## Calculated band gap, mean nearest-neighbour distance and isotopically pure lattice thermal conductivity at 300 K: crystals that contain titanium

Calculations with r2SCAN in the unnamed plane-wave code gave band gap, mean nearest-neighbour distance and isotopically pure lattice thermal conductivity at 300 K for 9 crystals that contain titanium. The table collects the results. No calculation enters the mean atomic mass. It is fixed by the composition.

```
crystal    structure  band gap (eV)  mean nearest-neighbour distance (Å)  mean atomic mass (u)  lattice thermal conductivity at 300 K, single isotopes (W/(m K))
ZrTiGe2O8       Immm          1.937                                 1.92                    34                                                              9.80
ZrTiO4        Pmc2_1          3.197                                 1.90                    34                                                              3.20
Sr6TiO8        Fm-3m          3.730                                 2.29                    47                                                              4.19
HfTiO4        Pmc2_1          3.180                                 1.89                    48                                                              3.08
TiGeO4        Pmc2_1          3.168                                 1.81                    31                                                              9.09
TiGe3O8         Pmmm          1.825                                 1.89                    33                                                             27.01
TiSi3O8         Cmmm          2.229                                 1.79                    22                                                             26.00
Ba2HfTiO6      Fm-3m          2.899                                 2.18                    60                                                              7.60
Zr2TiGeO8        I-4          3.653                                 1.87                    36                                                              6.13
```

The table shows a tendency. As the isotopically pure lattice thermal conductivity at 300 K grows, the band gap mostly falls. The tendency fails for Sr6TiO8 and HfTiO4. The isotopically pure lattice thermal conductivity at 300 K is 4.19 W/(m K) for Sr6TiO8 and 3.08 W/(m K) for HfTiO4. The band gap is 3.730 eV for Sr6TiO8 and 3.180 eV for HfTiO4, so that of Sr6TiO8 is larger. Of the crystals in the table, TiGe3O8 has the highest isotopically pure lattice thermal conductivity at 300 K, at 27.01 W/(m K). The lowest isotopically pure lattice thermal conductivity at 300 K belongs to HfTiO4, at 3.08 W/(m K).